The table below lists the net spin moment per atom and density of states near the Fermi level of 9 films with (11-20) faces. All values were calculated with PBEsol in VASP 6.6.1.

<table>
<tr><th>crystal</th><th>crystal structure</th><th>film</th><th>net moment per atom (μB)</th><th>DOS within 0.2 eV of the Fermi level (states/eV per atom)</th></tr>
<tr><td>Al2Co(11-20)</td><td>CdI2 type</td><td>4.1 Å</td><td>0.31</td><td>0.92</td></tr>
<tr><td>FePt(11-20)</td><td>R-3m</td><td>6.7 Å</td><td>1.69</td><td>1.02</td></tr>
<tr><td>CoPt(11-20)</td><td>WC type</td><td>5.4 Å</td><td>1.17</td><td>1.47</td></tr>
<tr><td>Co2NiPd(11-20)</td><td>R-3m</td><td>5.1 Å</td><td>1.11</td><td>1.37</td></tr>
<tr><td>Ti2Al3Co3(11-20)</td><td>R3m</td><td>4.1 Å</td><td>0.50</td><td>1.10</td></tr>
<tr><td>CrCuSe2(11-20)</td><td>R3m</td><td>5.5 Å</td><td>0.75</td><td>0.45</td></tr>
<tr><td>Ba2CoPdAs2(11-20)</td><td>–</td><td>9 Å, Co at the surface</td><td>0.37</td><td>0.89</td></tr>
<tr><td>Fe2Si(11-20)</td><td>P-3m1</td><td>7.8 Å</td><td>0.89</td><td>0.97</td></tr>
<tr><td>HoScSb2(11-20)</td><td>R-3m</td><td>4.2 Å</td><td>0.96</td><td>1.21</td></tr>
</table>

As a general tendency, the net spin moment per atom is larger where the density of states near the Fermi level is higher. The trend is not followed by Al2Co(11-20) and CrCuSe2(11-20). The density of states near the Fermi level of Al2Co(11-20) is higher (0.92 states/eV per atom, against 0.45 states/eV per atom for CrCuSe2(11-20)), while the net spin moment per atom of Al2Co(11-20), at 0.31 μB, is smaller than the 0.75 μB of CrCuSe2(11-20). The net spin moment per atom runs from 0.31 μB for Al2Co(11-20) up to 1.69 μB for FePt(11-20).